# Table of lattice parameter c, density of states near the Fermi level and lattice parameter b for crystals of space group Ccce

The table lists lattice parameter c, density of states near the Fermi level and lattice parameter b for 10 crystals of space group Ccce, calculated with PBEsol in VASP.

| crystal | c (Å) | DOS within 0.2 eV of the Fermi level (states/eV per atom) | b (Å) |
|---|---|---|---|
| Cd4Pt | 6.1637 | 0.4 | 12.269 |
| AuPb4 | 6.7750 | 0.5 | 12.075 |
| In4Au | 6.3815 | 0.4 | 11.799 |
| Ag4Au | 5.3432 | 0.2 | 12.805 |
| PdSn4 | 6.4098 | 0.3 | 11.435 |
| NiSn4 | 6.2397 | 0.4 | 11.393 |
| Al4Cu | 5.5362 | 0.3 | 10.859 |
| In4Cu | 6.1810 | 0.4 | 11.911 |
| PtSi4 | 5.5617 | 0.1 | 9.776 |
| PtSb4 | 6.4472 | 0.6 | 12.073 |

The density of states near the Fermi level of PtSb4, 0.6 states/eV per atom, is the highest in the table. That of PtSi4, 0.1 states/eV per atom, is the lowest. A larger lattice parameter c generally goes with a higher density of states near the Fermi level here, though not in every case. One exception: the lattice parameter c of PdSn4 is larger than that of Cd4Pt, 6.4098 Å against 6.1637 Å, yet its density of states near the Fermi level, 0.3 states/eV per atom, is lower than 0.4 states/eV per atom. PdSn4 and PtSb4 differ little in lattice parameter c, 6.4098 Å against 6.4472 Å, yet clearly in density of states near the Fermi level, 0.3 states/eV per atom against 0.6 states/eV per atom.